Below, 11 single layers that contain selenium are listed together with their minimum direct gap and effective electron mass. All values were obtained from calculations with LDA in GPAW 26.7.0. The crystal structures had previously been relaxed with PBE+D3(BJ).

```
crystal,minimum direct gap (eV),electron mass (mₑ)
GeSn2Se4S2,0.3,0.34
Zr2Hf2Se3S5,0.5,0.34
Sb4Se3S3,0.8,0.14
BiSb5Te6Se3,1.0,0.10
ZrSe2,1.0,0.33
Bi3SbTe3Se3,1.1,0.10
Sn3Se5S,1.2,0.33
Y2Bi2Te3Se3,1.6,0.16
W2MoSe2S4,1.8,0.49
Ga3InSe4,1.8,0.15
GaSe,2.0,0.15
```

Within this set, the effective electron mass gives no clear indication of the minimum direct gap. For the 3 crystals that contain antimony, the mean effective electron mass amounts to 0.11 mₑ. For all others it is 0.29 mₑ.